Ionisation energy and band gap for a set of films with (100) faces that contain oxygen

I calculated the ionisation energy and band gap of 7 films with (100) faces that contain oxygen with r2SCAN+rVV10 in VASP 6.6.1, and the results are in the table below. These values were computed on structures that had already been relaxed with r2SCAN.

| crystal | crystal structure | film | ionisation energy (eV) | band gap (eV) |
|---|---|---|---|---|
| FeHO2(100) | Pmn2_1 | 8.3 Å | 5.89 | 0.6 |
| SiO2(100) | I4_1/amd | 3.5 Å | 8.43 | 5.8 |
| ThSeO(100) | P4/nmm | 10.0 Å | 4.54 | 1.8 |
| Bi2O3(100) | P2_1/c | 10.8 Å | 4.68 | 2.8 |
| Al2O3(100) | C2/m | 22.9 Å | 7.09 | 5.2 |
| ZrO2(100) | P4_2/nmc | 9.0 Å | 5.38 | 3.5 |
| TiO2(100) | rutile | 4.6 Å | 8.34 | 3.6 |

On the whole, the band gap tends to be larger where the ionisation energy is higher. Compare FeHO2(100) and Bi2O3(100): the ionisation energy is higher for FeHO2(100) (5.89 eV, against 4.68 eV), but the band gap is smaller (0.6 eV, against 2.8 eV).